# The minimum direct gap and mean nearest-neighbour distance of sheets that contain bromine

For 6 sheets that contain bromine I calculated the minimum direct gap and mean nearest-neighbour distance with PBE+D3(BJ), running the calculations in SIESTA. The results are in the table that follows.

```
crystal          form  minimum direct gap (eV)  mean nearest-neighbour distance (Å)
In2PBr   single layer                    0.894                                2.684
Al2PBr   single layer                    1.623                                2.477
HgSnBr6  single layer                    1.726                                2.692
CdSnBr6  single layer                    1.839                                2.686
MgSnBr6  single layer                    1.907                                2.671
LiCuBr2      4 layers                    2.247                                2.507
```

The mean nearest-neighbour distance ranges from 2.477 Å for Al2PBr to 2.692 Å for HgSnBr6. In this table I see no clear relation between the minimum direct gap and the mean nearest-neighbour distance.